For 16 point defects in crystals that contain tin, the table gives the maximum gap near the Fermi level, distance to the site's neighbours and change in volume per atom that VASP 6.6.1 yields at the r2SCAN level.

| crystal | crystal structure | defect | max. gap near the Fermi level (eV) | mean distance to neighbours (Å) | change in volume (%) |
|---|---|---|---|---|---|
| SiGeSnN4 | Imma | Sb-doped, cell of 28 atoms | 2.028 | 2.10 | 3.239 |
| Mg2SiSnO6 | R3 | Sb-doped, cell of 40 atoms | 2.934 | 2.10 | 4.771 |
| Si4SnC5 | I-4m2 | As-doped, cell of 50 atoms | 1.282 | 2.24 | 2.774 |
| Si3Ge4Sn3 | Cm | Al-doped, cell of 30 atoms | 0.268 | 2.58 | 0.598 |
| ZrHf2SnO8 | Pmmm | Nb-doped, cell of 24 atoms | 2.595 | 2.07 | −0.306 |
| SnS2 | Fd-3m | N-doped, cell of 24 atoms | 1.169 | 2.20 | −1.633 |
| SiGeSn2O8 | Imm2 | 25% Bi | 0.566 | 2.15 | 3.502 |
| ZrPdSn | half-Heusler | In-doped, cell of 24 atoms | 0.561 | 2.77 | 0.246 |
| TiSn3SeS7 | Cm | In-doped, cell of 24 atoms | 0.724 | 2.63 | −0.078 |
| CdCu2SnS4 | I-42m | Ga-doped, cell of 32 atoms | 0.513 | 2.30 | −1.649 |
| MgSnAs2 | I-42d | Ga-doped, cell of 32 atoms | 0.587 | 2.50 | −0.233 |
| Si4Sn | C2/m | 16.7% Bi | 0.410 | 2.69 | 0.457 |
| CdCu2SnTe4 | I-42m | 25% S | 0.385 | 2.42 | −8.155 |
| TiSn3S8 | R-3m | N-doped, cell of 24 atoms | 0.820 | 2.05 | −2.548 |
| SiSn | R3m | Sb-doped, cell of 30 atoms | 0.377 | 2.71 | 0.534 |
| SnSiO4 | Cmmm | 25% N | 1.875 | 2.06 | 3.637 |

Crystals with a larger maximum gap near the Fermi level mostly have a smaller distance to the site's neighbours. In-doped ZrPdSn and Al-doped Si3Ge4Sn3 run against this tendency: In-doped ZrPdSn has the larger maximum gap near the Fermi level of the two (0.561 eV against 0.268 eV), yet its distance to the site's neighbours, 2.77 Å, is larger than that of Al-doped Si3Ge4Sn3, 2.58 Å. Another exception involves In-doped TiSn3SeS7 and Ga-doped CdCu2SnS4. Although the maximum gap near the Fermi level of In-doped TiSn3SeS7 is larger (0.724 eV against 0.513 eV), the distance to the site's neighbours of In-doped TiSn3SeS7 is larger than that of Ga-doped CdCu2SnS4 (2.63 Å against 2.30 Å). The mean distance to the site's neighbours reaches 2.09 Å among the 4 crystals that contain oxygen and 2.43 Å among the rest.